## Crystals of two elements: minimum direct gaps

This page collects calculated minimum direct gaps for 9 crystals of two elements. The calculations were carried out in VASP at the AM05 level. The crystal structures had been relaxed with PBE before these calculations. The mean atomic mass is derived from the formula of each crystal rather than calculated.

| crystal | structure | minimum direct gap (eV) | mean atomic mass (u) |
|---|---|---|---|
| SiO2 | C222_1 | 5.610 | 20.0 |
| ZrO2 | I4_1/amd | 4.053 | 41.1 |
| ZrO2 | P2_1/c | 3.639 | 41.1 |
| CaH2 | Pnma | 3.579 | 14.0 |
| Ge3N4 | P6_3/m | 1.786 | 39.1 |
| WO3 | P6/mmm | 1.310 | 58.0 |
| Y2Cl3 | C2/m | 0.765 | 56.8 |
| InP | zinc blende | 0.467 | 72.9 |
| Cu2O | Pn-3m | 0.462 | 47.7 |

In general, the mean atomic mass is lower where the minimum direct gap is larger. An exception is found for ZrO2 (I4_1/amd) and CaH2: the minimum direct gap of ZrO2 (I4_1/amd) is larger (4.053 eV against 3.579 eV), yet its mean atomic mass is higher (41.1 u against 14.0 u). ZrO2 (P2_1/c) and CaH2 are almost alike in minimum direct gap (3.639 eV, 3.579 eV) but clearly apart in mean atomic mass (41.1 u, 14.0 u). The minimum direct gap of SiO2, 5.610 eV, is the largest value in the table. At the other end, 0.462 eV is obtained for Cu2O.